We calculated the ionisation energy, minimum direct gap and surface energy of 18 films with (11-20) faces with LDA in VASP and give the results in the table.

```
crystal             crystal structure    film  ionisation energy (eV)  minimum direct gap (eV)  surface energy (J/m²)
YAlO3(11-20)                     P3m1   6.6 Å                     5.0                     3.27                    0.5
LiGaO2(11-20)                    R-3m   8.7 Å                     6.2                     2.68                    1.9
ScInO3(11-20)                     R3c  10.7 Å                     6.8                     2.35                    1.6
Zn2SeS(11-20)                    P3m1   9.6 Å                     6.0                     2.20                    0.5
ScAlN2(11-20)                     R3m   6.5 Å                     4.6                     2.04                    1.7
Al3In2As3P2(11-20)                R3m   4.0 Å                     5.7                     1.96                    0.7
Cd5Te4S(11-20)                    R3m   4.5 Å                     5.6                     1.94                    0.3
MgGaInO4(11-20)                   R3m   8.3 Å                     6.3                     1.86                    1.4
In3As2N(11-20)                   P3m1   4.0 Å                     5.5                     1.48                    0.4
GaAl3As4(11-20)                   R3m   8.0 Å                     5.5                     1.41                    0.9
GaBSbAs(11-20)                    R3m   3.8 Å                     5.4                     1.25                    0.8
InAlN2(11-20)                    P3m1   9.8 Å                     5.6                     1.07                    1.6
InSb(11-20)                  wurtzite   6.8 Å                     5.1                     0.98                    0.5
AlB3As2P2(11-20)                  R3m   8.5 Å                     5.3                     0.77                    1.2
Li3Sb(11-20)                 P6_3/mmc   9.1 Å                     4.2                     0.67                    0.6
InN(11-20)                   wurtzite   7.0 Å                     5.6                     0.62                    1.6
GaInN2(11-20)                    P3m1   5.0 Å                     5.5                     0.60                    1.7
Al4C3(11-20)                     R-3m   5.0 Å                     4.9                     0.40                    2.2
```

There is no clear connection here between the surface energy and the minimum direct gap.